# Calculated formation energy, volume per atom and elastic constant C13 of crystals that contain magnesium

The table lists the calculated formation energy, volume per atom and elastic constant C13 of 9 crystals that contain magnesium, obtained with SevenNet-l3i5 in SevenNet 0.13.0. These calculations do not show whether all of these crystals can be made, and some exist only on paper.

```
crystal             formation energy (eV/atom)  volume per atom (Å³)  C13 (GPa)
LaMg2PO2 (I4/mmm)                       -2.070                16.673         31
Mg3SO2 (P-3m1)                          -2.046                12.463         61
Mg2ZnGeO4 (P4mm)                        -1.824                12.275          9
MgZnSe2 (R3m)                           -0.968                25.365         32
Mg4Hg2TeSe5 (P3m1)                      -0.845                29.352         28
SrMg2N2 (P4mm)                          -0.622                16.860         37
CaMg2Bi2 (P-3m1)                        -0.521                30.811         26
MgHg2Te3 (I-4m2)                        -0.401                36.332         29
Mg14AgSb (P-6m2)                        -0.048                22.382         35
```

Where the formation energy is higher, the volume per atom is mostly larger as well. Against this tendency, Mg2ZnGeO4 has a higher formation energy than LaMg2PO2 (-1.824 eV/atom and -2.070 eV/atom) and still a smaller volume per atom (12.275 Å³ and 16.673 Å³). Averaged over the 3 crystals that contain oxygen, the formation energy is -1.980 eV/atom. The remaining crystals average -0.568 eV/atom.